The table below lists the elastic constant C12 and volume per atom of 15 crystals of space group P3m1, all calculated with SevenNet-0 in SevenNet.

```
crystal      C12 (GPa)  volume per atom (Å³)
Ni3Si5As         154.7                  13.9
Cd2SeS            40.2                  28.1
Al2CuPt          114.8                  15.1
Ge11Sn            30.6                  24.8
AuSbTe2           37.6                  36.5
Ni2RhMo          282.9                  13.2
Al3P2N            77.1                  17.0
Si3GeSn2C4        80.1                  14.5
In2Au3SnBi3       48.4                  27.7
YAl4GaN6         114.8                  12.0
Fe2NiPt          233.1                  12.3
AlCo3Cu4         146.1                  11.9
Co3Pt4Sn4        144.8                  16.8
Zn3TeS2           47.7                  23.2
Zn5HgSe2S4        47.6                  22.4
```

No crystal in the table exceeds the volume per atom of AuSbTe2, which is 36.5 Å³, and none falls below that of AlCo3Cu4, which is 11.9 Å³. Crystals with a larger volume per atom tend, on the whole, to have a lower elastic constant C12. Compare Ni3Si5As with YAl4GaN6: Ni3Si5As has the larger volume per atom, 13.9 Å³ as against 12.0 Å³, and yet its elastic constant C12 (154.7 GPa) is higher than that of YAl4GaN6 (114.8 GPa).